# Point defects in crystals that contain tungsten compared by change in volume per atom and distance to the site's neighbours

Here we compare 10 point defects in crystals that contain tungsten. We calculate their change in volume per atom and distance to the site's neighbours with PBEsol, using the unnamed plane-wave code.

```
crystal  crystal structure                                                               defect  change in volume (%)  mean distance to neighbours (Å)
W3Si5Ge               Fmm2                                                               20% In                 7.218                            2.721
Zr2W2C3                R3m                                           Cl-doped, cell of 28 atoms                 3.525                            2.507
CaWO4               I4_1/a                                                             12.5% Ba                 3.407                            2.623
WMoO6                 P2_1                                           Ta-doped, cell of 32 atoms                 1.831                            1.977
WO3                 P6/mmm                                                             16.7% Mn                -2.640                            1.831
Nb3W                  Pmmm  Re-doped, −0.8% biaxial strain in the (100) plane, cell of 32 atoms                -0.536                            2.761
TiW7                  Cmmm                                                             14.3% Ta                 1.283                            2.767
TaW5Mo2                 Pm                                           Bi-doped, cell of 32 atoms                 1.343                            2.824
TiW2CN2              P-6m2                                           Bi-doped, cell of 24 atoms                 3.981                            2.356
WSi2                P6_222                                                              5.56% S                 0.729                            2.635
```

The change in volume per atom is largest for W3Si5Ge with 20% In and smallest for WO3 with 16.7% Mn: 7.218 % against -2.640 %. We see no clear link between the change in volume per atom and the distance to the site's neighbours here.